## Density of states near the Fermi level, maximum atomic spin moment, degree of spin polarisation near the Fermi level and Fermi velocity in a set of crystals of space group Pmmm that contain platinum

The table below lists density of states near the Fermi level, maximum atomic spin moment, degree of spin polarisation near the Fermi level and Fermi velocity for 12 crystals of space group Pmmm that contain platinum, all calculated with WC in FLEUR. All calculations start from structures already relaxed with PBEsol.

| crystal | DOS within 0.2 eV of the Fermi level (states/eV per atom) | max. spin moment of an atom (μB) | degree of spin polarisation (%) | mean Fermi velocity (×10⁵ m/s) |
|---|---|---|---|---|
| Fe2PdPt | 0.63 | 2.9 | 43 | 4.5 |
| Fe2NiPt | 0.63 | 2.7 | 37 | 4.1 |
| FeNiPdPt | 0.86 | 3.1 | 53 | 3.2 |
| Co2PdPt | 1.14 | 1.9 | 68 | 3.1 |
| FeCoPtRh | 1.19 | 2.9 | 1 | 2.9 |
| Fe2CoPt | 1.13 | 2.6 | 45 | 2.8 |
| FeNi2Pt | 1.07 | 2.8 | 53 | 2.6 |
| CoNi2Pt | 1.22 | 1.8 | 65 | 2.6 |
| MnFeCoPt | 1.53 | 2.0 | 44 | 2.6 |
| AlCoNiPt | 1.03 | 1.2 | 57 | 2.4 |
| CoNiCuPt | 1.34 | 1.8 | 63 | 2.4 |
| MnNi2Pt | 1.42 | 3.1 | 20 | 2.1 |

There is a tendency for maximum atomic spin moment and degree of spin polarisation near the Fermi level to move in opposite directions: where the maximum atomic spin moment is larger, the degree of spin polarisation near the Fermi level is usually lower. Compare FeNiPdPt with Fe2NiPt: FeNiPdPt has the larger maximum atomic spin moment, 3.1 μB against 2.7 μB, while its degree of spin polarisation near the Fermi level of 53 % is higher than the 37 % of Fe2NiPt.